Here we give calculated distance to the site's neighbours and change in volume per atom for 10 point defects in crystals that contain gold. All values come from CHGNet 0.3.0 runs in the chgnet package.

```
crystal	crystal structure	defect	mean distance to neighbours (Å)	change in volume (%)
MgAuSb	I-4m2	Si-doped, −2% biaxial strain in the (001) plane, cell of 24 atoms	2.5859	-2.019
Au	fcc	12.5% Ga	2.9367	-1.333
AuSn	NiAs type	6.25% Pd	2.8994	-1.058
CuAuSn8	C222	Fe-doped, cell of 40 atoms	2.6741	-0.950
LuAu	CsCl type	6.25% Zr	3.0458	-0.471
AgAu2Pt3	C2	8.33% Li	2.8703	-0.444
CrAuO2	R-3m	14.3% Zn	1.9701	-0.400
ZnAu3	Cmce	4.17% In	2.9721	1.347
CuAuO	Cmme	Pb-doped, cell of 24 atoms	2.4397	5.594
KNa2AuO2	Pnnm	12.5% Cl	2.7836	10.824
```

The largest distance to the site's neighbours in the table belongs to LuAu with 6.25% Zr (3.0458 Å), the smallest to CrAuO2 with 14.3% Zn (1.9701 Å). For these crystals, knowing the distance to the site's neighbours says little about the change in volume per atom. The 3 crystals that contain oxygen have a mean distance to the site's neighbours of 2.3978 Å, the others 2.8549 Å.